For each of 12 point defects in crystals that contain nitrogen, the table records the distance to the site's neighbours and maximum gap near the Fermi level as calculated with PBEsol in the unnamed plane-wave code.

```
crystal     crystal structure                      defect  mean distance to neighbours (Å)  max. gap near the Fermi level (eV)
Sn3N4                    P31c  Al-doped, cell of 28 atoms                             1.89                                0.65
LaN3O6                    R3m                     6.67% C                             1.16                                2.01
CuCSN                     R3m  Ge-doped, cell of 52 atoms                             1.68                                1.43
Hf3Ge3N8                 Imm2                     3.12% C                             2.15                                0.45
CuBC4N4                 P-43m   P-doped, cell of 40 atoms                             1.54                                2.76
SiN2                     Pa-3  Ni-doped, cell of 48 atoms                             1.92                                3.15
Mg3BN3                 P4/mmm   O-doped, cell of 56 atoms                             2.18                                0.30
ScInN2                 Pmn2_1   O-doped, cell of 32 atoms                             2.16                                1.38
Si3N4                   I-43d                    4.17% Al                             1.85                                3.90
Sc4AlN5                  Immm                       10% O                             2.24                                0.37
SiGeSnN4                   Pm                     12.5% C                             1.91                                0.48
Ga2In2As3N                 Pm                    12.5% Sn                             2.62                                0.50
```

The maximum gap near the Fermi level ranges from 0.30 eV for O-doped Mg3BN3 to 3.90 eV for Si3N4 with 4.17% Al. On the whole, the distance to the site's neighbours is smaller where the maximum gap near the Fermi level is larger. The tendency does not hold for Ni-doped SiN2 and Ge-doped CuCSN. With a maximum gap near the Fermi level of 3.15 eV, Ni-doped SiN2 exceeds Ge-doped CuCSN (1.43 eV), while its distance to the site's neighbours of 1.92 Å is larger than the 1.68 Å of Ge-doped CuCSN. Another exception concerns O-doped ScInN2 and SiGeSnN4 with 12.5% C. Of the two, O-doped ScInN2 has the larger maximum gap near the Fermi level, 1.38 eV as opposed to 0.48 eV, whereas its distance to the site's neighbours is larger: 2.16 Å for O-doped ScInN2 and 1.91 Å for SiGeSnN4 with 12.5% C. Splitting the table gives a mean maximum gap near the Fermi level of 2.51 eV for the 3 crystals that contain silicon and of 1.09 eV for all others.